Computed distance to the site's neighbours and change in volume per atom for point defects in crystals that contain copper

The table collects PET-OMat-S results from UPET for the distance to the site's neighbours and change in volume per atom of 11 point defects in crystals that contain copper.

```
crystal    crystal structure                      defect  mean distance to neighbours (Å)  change in volume (%)
TaCu3S4                P-43m  Ni-doped, cell of 32 atoms                           2.3180                −0.374
Cu2AgSn               Pmn2_1  Ge-doped, cell of 32 atoms                           2.7934                −1.083
AlCuO2              P6_3/mmc  Pt-doped, cell of 32 atoms                           2.0088                 0.583
Co2NiCu2                P3m1                      25% Li                           2.5553                 0.617
MgCu2O3                 Pmmn                    12.5% Fe                           1.9883                 0.677
Cu3Sn               P6_3/mmc                    5.56% Mn                           2.7397                 0.587
Al5CuIr                P-6m2                    3.33% Au                           2.8045                −0.030
LaCu5                 P6/mmm                    3.33% Au                           2.6599                 1.159
ZnCu2SiS4             Pmn2_1  Cd-doped, cell of 32 atoms                           2.5479                 1.612
Cu3AsSe4               I-42m                    16.7% Cd                           2.6812                 5.303
AlCuTe2                 P3m1  Hg-doped, cell of 36 atoms                           2.8902                 2.393
```

Knowing the change in volume per atom of a crystal here says little about its distance to the site's neighbours. With 5.303 %, Cu3AsSe4 with 16.7% Cd tops the table in change in volume per atom, and Ge-doped Cu2AgSn comes last with −1.083 %.